We computed the mean nearest-neighbour distance, density of states near the Fermi level and lattice parameter b of 13 crystals of space group Pm that contain silicon at the PBE level in SIESTA, and the table gathers the values.

| crystal | mean nearest-neighbour distance (Å) | DOS within 0.2 eV of the Fermi level (states/eV per atom) | b (Å) |
|---|---|---|---|
| Ni2PdPtSi4 | 2.36 | 0.3 | 3.4461 |
| Co2Pd2Si3Ge | 2.36 | 0.4 | 3.2798 |
| Ni3RuSiGe3 | 2.38 | 0.3 | 3.1936 |
| Ni3MoSi2Ge2 | 2.39 | 0.5 | 3.1465 |
| NiPd2PtSi4 | 2.41 | 0.3 | 3.4838 |
| Ti2NiPtSi4 | 2.42 | 0.4 | 3.6683 |
| Ni2Pt2SiGe3 | 2.42 | 0.3 | 3.5635 |
| Ir4Si3Ge | 2.44 | 0.5 | 3.3353 |
| ZrHfNi2Si4 | 2.47 | 0.3 | 3.8854 |
| PdPt3Si3Ge | 2.47 | 0.3 | 3.6118 |
| PdPt5SiGe2 | 2.51 | 0.2 | 3.5419 |
| Ta3MoSi4 | 2.54 | 0.6 | 4.0027 |
| Hf3MoSi4 | 2.57 | 0.5 | 3.8576 |

- The lattice parameter b is largest for Ta3MoSi4 (4.0027 Å) and smallest for Ni3MoSi2Ge2 (3.1465 Å).
- Crystals with a larger lattice parameter b mostly show a larger mean nearest-neighbour distance too, although not every pair need follow this.
- One departure concerns Ti2NiPtSi4 and PdPt5SiGe2. With 3.6683 Å, Ti2NiPtSi4 has a larger lattice parameter b than PdPt5SiGe2 with 3.5419 Å, but its mean nearest-neighbour distance is smaller: 2.42 Å compared with 2.51 Å.
- Of the crystals listed, 7 contain germanium. Their lattice parameter b averages 3.3818 Å, against 3.7240 Å for the remaining ones.